### Table of maximum atomic spin moment, mean nearest-neighbour distance and density of states near the Fermi level for films that contain chromium

What follows is a table of maximum atomic spin moment, mean nearest-neighbour distance and density of states near the Fermi level for 13 films that contain chromium, computed with PBEsol in VASP.

| crystal | crystal structure | film | max. spin moment of an atom (μB) | mean nearest-neighbour distance (Å) | DOS within 0.2 eV of the Fermi level (states/eV per atom) |
|---|---|---|---|---|---|
| MnCrTe2(10-10) | P-3m1 | 3.5 Å | 3.734 | 2.745 | 0.721 |
| CrGeTe2(001) | Pnnm | 8.1 Å | 3.660 | 2.719 | 0.278 |
| CrAgTe2(11-20) | P-3m1 | 4.2 Å | 3.125 | 2.684 | 0.510 |
| Cr2SbTe(11-20) | P-6m2 | 8.0 Å | 3.294 | 2.660 | 0.577 |
| CrPtTe2(11-20) | P-3m1 | 6.2 Å | 3.198 | 2.657 | 0.660 |
| CrSb2(001) | Pnnm | 7.8 Å | 3.418 | 2.639 | 0.669 |
| Cr3Te2Se(11-20) | P-6m2 | 7.6 Å | 3.732 | 2.636 | 0.491 |
| CrFeSb2(10-10) | P-3m1 | 13.6 Å | 2.887 | 2.564 | 0.934 |
| Cr2SbAs(100) | Pmn2_1 | 3.6 Å | 2.743 | 2.459 | 0.535 |
| CrFe4(100) | C2/m | 5.7 Å | 2.471 | 2.343 | 1.176 |
| CrFeSi2(001) | P2_1 | 4.5 Å | 1.423 | 2.282 | 1.015 |
| Ti2CrN3(001) | Immm | 17.5 Å | 2.108 | 2.035 | 0.377 |
| CrO2(001) | – | 7 Å, O at the surface | 2.611 | 1.776 | 0.170 |

The density of states near the Fermi level ranges from 0.170 states/eV per atom for CrO2(001) up to 1.176 states/eV per atom for CrFe4(100). In this table the density of states near the Fermi level and the maximum atomic spin moment show no clear relation to each other. Among the 3 crystals that contain iron, the density of states near the Fermi level averages 1.042 states/eV per atom, while the other crystals average 0.499 states/eV per atom.